Calculations with mBEEF in VASP yield the density and mean nearest-neighbour distance for 8 crystals of the NiAs type. These values make up the table.

```
crystal  density (g/cm³)  mean nearest-neighbour distance (Å)
BaO                6.146                               2.7488
SrO                4.980                               2.5876
PdGe               9.041                               2.5450
TaS               11.876                               2.4923
TiS                4.500                               2.4730
VS                 5.247                               2.3733
CoS                6.149                               2.3078
NbN                8.465                               2.1985
```

Within this set, knowing the density of a crystal says little about its mean nearest-neighbour distance. The mean nearest-neighbour distance is largest for BaO (2.7488 Å). It is smallest for NbN (2.1985 Å).